## Calculated maximum zone-centre phonon frequency without LO shift, minimum optical phonon frequency and elastic constant C44 for crystals of three elements

For this comparison I took 10 crystals of three elements and calculated their maximum zone-centre phonon frequency without LO shift, minimum optical phonon frequency and elastic constant C44 with PET-OMAD-S+D3(BJ), using UPET.

| crystal | structure | max. phonon at Γ, no LO shift (cm⁻¹) | min. optical phonon at Γ (cm⁻¹) | C44 (GPa) |
|---|---|---|---|---|
| Zn5Te3Se2 | I-4m2 | 228 | 41.1 | 33.3 |
| Si5PbC6 | P3m1 | 915 | 63.1 | 106.4 |
| Hf2Si3C5 | P3m1 | 894 | 24.4 | 8.5 |
| AlIn4As5 | R3m | 358 | 31.1 | 23.3 |
| MgGeN2 | I-42d | 745 | 246.5 | 133.8 |
| Ga5As4P | R3m | 364 | 40.9 | 33.9 |
| Be2TeS | P-4m2 | 595 | 145.7 | 62.0 |
| Zr2SiN4 | I-42d | 850 | 129.6 | 110.9 |
| Zr3Ge3N8 | P-6 | 867 | -161.1 | 27.2 |
| AlB5P6 | P-6m2 | 961 | -437.9 | 11.8 |

- I see a general tendency for the minimum optical phonon frequency to be higher when the elastic constant C44 is higher. It is a tendency, not a law.
- The tendency does not hold for Si5PbC6 compared with Be2TeS. Although the elastic constant C44 of Si5PbC6 is higher (106.4 GPa against 62.0 GPa), its minimum optical phonon frequency, 63.1 cm⁻¹, is lower than the 145.7 cm⁻¹ of Be2TeS.
- The highest elastic constant C44 in the table belongs to MgGeN2, at 133.8 GPa, and the lowest to Hf2Si3C5, at 8.5 GPa.

The negative numbers among these phonon frequencies stand for imaginary ones. Their presence means this form of the structure is not stable.